Calculations with PBEsol in GPAW 26.7.0 provide the electron affinity, band gap and ionisation energy of the 10 films with (100) faces compiled below.

```
crystal        crystal structure                     film  electron affinity (eV)  band gap (eV)  ionisation energy (eV)
LiAlBr4(100)                Cmmm                   12.6 Å                    5.63           0.54                    6.18
SiGe(100)                  I-4m2          7.8 Å, H-capped                    3.51           1.03                    4.54
ZrSiO4(100)                I-4m2                    9.3 Å                    2.65           2.79                    5.44
Al4N3F3(100)                  C2                    4.1 Å                    3.97           0.49                    4.45
Zn5Te4Se(100)                I-4                   14.2 Å                    4.07           1.21                    5.28
K2S3(100)                 Cmc2_1                   10.7 Å                    3.36           1.39                    4.74
HfO2(100)                      –    8 Å, O at the surface                    3.17           4.02                    7.19
AlGa3O6(100)                   –  12 Å, Al at the surface                    4.45           2.47                    6.93
AlInO3(100)                 C2/m                   18.9 Å                    4.19           2.51                    6.71
IrSbTe(100)               Pca2_1                   12.8 Å                    4.68           0.17                    4.85
```

With 4.02 eV, HfO2(100) shows the largest band gap of the crystals listed, whereas IrSbTe(100) shows the smallest band gap, 0.17 eV. Across the table, ionisation energy and band gap tend to increase together: crystals with a higher ionisation energy mostly have a larger band gap. LiAlBr4(100) and K2S3(100) run counter to this trend. The ionisation energy is 6.18 eV for LiAlBr4(100) and 4.74 eV for K2S3(100), whereas the band gap is 0.54 eV and 1.39 eV, so that the band gap of LiAlBr4(100) is smaller despite its higher ionisation energy. The 4 crystals that contain oxygen have a mean band gap of 2.95 eV, the others one of 0.80 eV.